# Density, band gap and mean nearest-neighbour distance of crystals of space group P-3m1

GPAW 26.7.0 was used to calculate the density, band gap and mean nearest-neighbour distance of 10 crystals of space group P-3m1 with WC, and the results were entered in the table. Unlike the other columns, the mean atomic mass was derived from the formula rather than calculated.

| crystal | density (g/cm³) | band gap (eV) | mean atomic mass (u) | mean nearest-neighbour distance (Å) |
|---|---|---|---|---|
| HfTi2C3 | 7.971 | 0.000 | 52 | 2.195 |
| MgCd2F6 | 5.570 | 3.358 | 40 | 2.203 |
| Sc3C2Cl | 3.694 | 0.394 | 32 | 2.330 |
| Si5Sn | 3.286 | 0.000 | 43 | 2.398 |
| Sr3SO2 | 4.566 | 2.166 | 54 | 2.668 |
| Sr3SeO2 | 5.014 | 1.537 | 62 | 2.695 |
| Sr3TeO2 | 5.274 | 0.340 | 70 | 2.743 |
| SrCd2As2 | 6.132 | 0.160 | 92 | 2.795 |
| SrAg2Te2 | 6.623 | 0.794 | 112 | 2.913 |
| Mg3Bi2 | 5.905 | 0.000 | 98 | 2.957 |

The mean nearest-neighbour distance ranged from 2.195 Å for HfTi2C3 to 2.957 Å for Mg3Bi2. The table showed a tendency for crystals of larger mean nearest-neighbour distance to have a higher mean atomic mass. Not every crystal followed this tendency. Sc3C2Cl, with a mean nearest-neighbour distance of 2.330 Å, had a larger mean nearest-neighbour distance than HfTi2C3 (2.195 Å), yet its mean atomic mass of 32 u was lower than the 52 u of HfTi2C3.